# Minimum direct gap and effective hole mass in a set of crystals of space group C2

This table reports calculated minimum direct gap and effective hole mass for 6 crystals of space group C2. The calculations were made with r2SCAN in VASP. The geometry of each crystal comes from a prior relaxation with PBE. The mean atomic mass follows directly from the formula and does not depend on the calculations.

| crystal | mean atomic mass (u) | minimum direct gap (eV) | hole mass (mₑ) |
|---|---|---|---|
| Sn2CO6 | 38.4 | 2.5 | 3.2 |
| CdSi2PbO7 | 44.3 | 1.7 | 1.6 |
| Cs2BiSbO4 | 82.6 | 2.6 | 3.4 |
| BiSbS3 | 85.4 | 1.8 | 1.0 |
| BiSbSe3 | 113.5 | 1.3 | 0.6 |
| BiSbTe3 | 142.7 | 0.7 | 0.4 |

A larger minimum direct gap usually goes together with a larger effective hole mass in this table. BiSbS3 does not fit this tendency: its minimum direct gap is larger than that of CdSi2PbO7 (1.8 eV against 1.7 eV), yet its effective hole mass is smaller (1.0 mₑ against 1.6 mₑ).

Among these crystals, the minimum direct gap reaches its maximum of 2.6 eV for Cs2BiSbO4 and its minimum of 0.7 eV for BiSbTe3. Averaged over the 3 crystals that contain oxygen, the minimum direct gap is 2.3 eV. For the rest of the table, the mean is 1.3 eV. For BiSbS3 1.8 eV, BiSbSe3 1.3 eV, BiSbTe3 0.7 eV, which varies only one element down a group of the periodic table, the minimum direct gap falls from each member to the next.